The table summarizes rev-vdW-DF2 results from VASP 6.6.1 for the volume per atom, formation energy, density and density of states near the Fermi level of 15 crystals that contain silicon.

\begin{tabular}{lrrrrr}
\hline
crystal & structure & volume per atom (Å³) & formation energy (eV/atom) & density (g/cm³) & DOS within 0.2 eV of the Fermi level (states/eV per atom) \\
\hline
HgSiPN & P-6m2 & 19.64 & 1.1829 & 5.8 & 0.90 \\
SiGe2C3 & P3m1 & 12.31 & 0.8165 & 4.7 & 0.20 \\
Si3GeC6 & R3m & 10.16 & 0.6769 & 3.7 & 0.17 \\
BeSiAs2 & P-6m2 & 17.96 & 0.4499 & 4.3 & 0.50 \\
Si4Ge4PbC & R3m & 20.98 & 0.3953 & 4.9 & 0.24 \\
NbSi3SnC3 & P3m1 & 13.42 & 0.0749 & 5.1 & 0.46 \\
SiTe3S & Cm & 27.88 & 0.0357 & 5.3 & 0.31 \\
ZnSiTe3 & R3m & 25.48 & -0.0231 & 6.2 & 0.50 \\
ZnSiP2 & R3m & 19.34 & -0.1960 & 3.3 & 0.13 \\
Nb3Ru3Si2GeSn & Pm & 17.20 & -0.2313 & 8.0 & 0.56 \\
Co2RuSi6 & P-3m1 & 13.48 & -0.3845 & 5.3 & 0.37 \\
Co2Si & P6\_3/mmc & 10.52 & -0.3948 & 7.7 & 0.90 \\
Ni2Si & P6\_3/mmc & 10.88 & -0.5007 & 7.4 & 0.57 \\
NiPdSi2 & Pmc2\_1 & 13.50 & -0.5046 & 6.8 & 0.25 \\
ZnSiPb2O5 & P3m1 & 14.43 & -1.2580 & 7.5 & 0.12 \\
\hline
\end{tabular}

Looking down the table, the crystals with a higher density mostly show a lower formation energy. Still, there are departures from the trend, such as HgSiPN and ZnSiP2. Here HgSiPN has the higher density, at 5.8 g/cm³ against 3.3 g/cm³, while its formation energy is higher, at 1.1829 eV/atom against -0.1960 eV/atom. Of the crystals in the table, 4 contain carbon. Their mean formation energy is 0.4909 eV/atom, against -0.1659 eV/atom for the others.